**Crystals of space group Fm-3m that contain nitrogen: formation energy, density of states near the Fermi level and lattice parameter a**

I ran r2SCAN calculations in the unnamed code for 8 crystals of space group Fm-3m that contain nitrogen, and the table collects the resulting formation energy, density of states near the Fermi level and lattice parameter a.

| crystal | formation energy (eV/atom) | DOS within 0.2 eV of the Fermi level (states/eV per atom) | a (Å) |
|---|---|---|---|
| Y6Al2N | −0.6497 | 0.79 | 9.6037 |
| Sc6Al2CN | −0.9926 | 0.31 | 8.9030 |
| Sc6In2CN | −1.0848 | 0.34 | 8.9953 |
| Ca6SiBiN2 | −0.9759 | 0.49 | 9.6651 |
| Sc6Cr2CN | −0.5508 | 0.43 | 9.0213 |
| Ca6SiGeN2 | −0.8090 | 0.77 | 9.5746 |
| Ca6SnBiN2 | −1.0768 | 0.44 | 9.7653 |
| Lu2Sc6CN | −0.4015 | 1.67 | 9.3162 |

I see a general tendency for the density of states near the Fermi level to be higher when the formation energy is higher. It is a tendency, not a law. Sc6Cr2CN and Ca6SiBiN2 break the pattern. With −0.5508 eV/atom, Sc6Cr2CN has the higher formation energy (against −0.9759 eV/atom for Ca6SiBiN2), while its density of states near the Fermi level of 0.43 states/eV per atom is lower than the 0.49 states/eV per atom of Ca6SiBiN2. The densities of states near the Fermi level range from 0.31 states/eV per atom for Sc6Al2CN up to 1.67 states/eV per atom for Lu2Sc6CN.